For 7 crystals of three elements, the elastic constant C11 and minimum direct gap were calculated with SG4 using VASP, and the results are collected in the table.

| crystal | structure | C11 (GPa) | minimum direct gap (eV) |
|---|---|---|---|
| AlAgTe2 | P-4m2 | 76 | 0.6 |
| SrGeO3 | cubic perovskite | 312 | 1.0 |
| ScCuSe2 | I-42d | 73 | 1.3 |
| HfCdN2 | I4_1/amd | 364 | 1.7 |
| CaGeO3 | cubic perovskite | 336 | 1.9 |
| MgGeN2 | I-42d | 249 | 2.6 |
| Ca2MgO3 | P-3m1 | 222 | 4.3 |

No clear connection between the elastic constant C11 and the minimum direct gap was found in this set.